Transverse speed of sound, bulk modulus and shear modulus of crystals that contain niobium

The table lists the transverse speed of sound, bulk modulus and shear modulus of 10 crystals that contain niobium, calculated with PET-OMat-S in UPET 0.3.1.

| crystal | structure | transverse speed of sound (km/s) | bulk modulus (GPa) | shear modulus (GPa) |
|---|---|---|---|---|
| Hf2TaNb2C5 | C2/m | 4.025 | 269.1 | 179 |
| TiTaNbC3 | I4mm | 4.447 | 281.3 | 178 |
| Ta2Nb3WC3N3 | P31m | 3.689 | 314.1 | 156 |
| ZrNb6N7 | R-3m | 3.382 | 261.5 | 90 |
| NbRuMo2 | Heusler | 2.851 | 222.5 | 82 |
| NbRuO4 | Cmmm | 3.555 | 215.5 | 79 |
| KNbCdWO6 | F-43m | 3.199 | 170.6 | 68 |
| NbAlSe2O2 | Cmmm | 2.465 | 133.8 | 33 |
| Nb2BiAsS4 | P-3m1 | 2.238 | 91.3 | 30 |
| Nb2Pd3S8 | Pbam | 1.895 | 24.9 | 16 |

For most crystals in the table, a higher shear modulus corresponds to a higher bulk modulus. One exception is Hf2TaNb2C5. Its shear modulus is higher than that of Ta2Nb3WC3N3 (179 GPa against 156 GPa), but its bulk modulus, 269.1 GPa, is lower than that of Ta2Nb3WC3N3, 314.1 GPa. The 3 crystals that contain carbon have a mean shear modulus of 171 GPa. For the others, the mean is 57 GPa. The shear modulus ranges from 16 GPa for Nb2Pd3S8 to 179 GPa for Hf2TaNb2C5.